Calculated elastic constant C12, elastic constant C44 and elastic constant C33 of crystals that contain zirconium

This section records the elastic constant C12, elastic constant C44 and elastic constant C33 calculated for 10 crystals that contain zirconium. All values came from MACE-MPA-0 calculations carried out in MACE.

```
crystal              C12 (GPa)  C44 (GPa)  C33 (GPa)
Zr2W3N5 (R-3m)             270         75      249.0
ZrNbCrN3 (P3m1)            196        136      347.4
ZrAlCN (R3m)               193          8      421.3
ZrZnB2O6 (R-3)             115         47      162.4
Ba3ZrHf2O9 (P4/mmm)         86         85      295.8
Zr2Hf2SnS10 (R-3m)          71         23       31.1
CaZr2Pb2 (P4/nmm)           53         29      102.9
ZrGe5Sn4 (R3m)              37          3       85.9
CaZrPI (R3m)                16         23       76.7
ZrWS4 (I-4)                 16          3       27.9
```

The elastic constant C33 ranged from 27.9 GPa for ZrWS4 to 421.3 GPa for ZrAlCN. On the whole, where the elastic constant C12 was higher, the elastic constant C33 was higher too. This tendency did not hold for Zr2W3N5 and ZrAlCN. Although Zr2W3N5 had the higher elastic constant C12 (270 GPa against 193 GPa), its elastic constant C33 of 249.0 GPa was lower than the 421.3 GPa of ZrAlCN. Averaged over the 3 crystals that contain nitrogen, the elastic constant C33 was 339.2 GPa, and over the remaining ones 111.8 GPa.

Not all of these crystals were necessarily accessible in practice. The calculations did not address this, and some structures were purely hypothetical.